Below are the electron affinity and minimum direct gap of 14 films that contain sulfur, all calculated in VASP at the r2SCAN level. The crystal structures were relaxed beforehand with LDA.

| crystal | crystal structure | film | electron affinity (eV) | minimum direct gap (eV) |
|---|---|---|---|---|
| GeSnS2(010) | Cm | 7.7 Å | 3.802 | 0.99 |
| Sb4Te3S3(010) | C2/m | 8.2 Å | 4.005 | 1.04 |
| PbS(001) | – | 15 Å, Pb at the surface | 3.319 | 0.92 |
| GeS2(10-11) | P3_221 | 8.0 Å | 5.539 | 0.96 |
| Ga2S3(100) | Imm2 | 12.6 Å | 3.955 | 2.28 |
| Mg2SeS(11-20) | R3m | 10.1 Å | 2.848 | 3.62 |
| NaLuS2(11-20) | R-3m | 7.6 Å | 2.344 | 2.98 |
| MgZn2S3(010) | – | 12 Å, S at the surface | 2.936 | 3.29 |
| Pb5SeS4(110) | I4/mmm | 8.8 Å | 3.353 | 1.03 |
| PdPtSe2S2(010) | P2_1/c | 5.6 Å | 4.938 | 0.47 |
| Sn2Pb3S5(001) | – | 15 Å, Sn at the surface | 3.862 | 0.74 |
| MgZn3CdS5(11-20) | R3m | 7.7 Å | 3.296 | 3.10 |
| ZrSnS4(110) | Imma | 5.1 Å | 4.912 | 1.35 |
| SrS(001) | rock salt | 8.9 Å | 1.798 | 2.88 |

The minimum direct gap ranges from 0.47 eV for PdPtSe2S2(010) to 3.62 eV for Mg2SeS(11-20). Crystals with a larger electron affinity mostly have a smaller minimum direct gap. Compare ZrSnS4(110) and PbS(001): the electron affinity is 4.912 eV against 3.319 eV, so larger for ZrSnS4(110), but the minimum direct gap of ZrSnS4(110), 1.35 eV, is larger than the 0.92 eV of PbS(001). Averaged over the 3 crystals that contain magnesium, the minimum direct gap is 3.34 eV, against 1.42 eV for the remainder.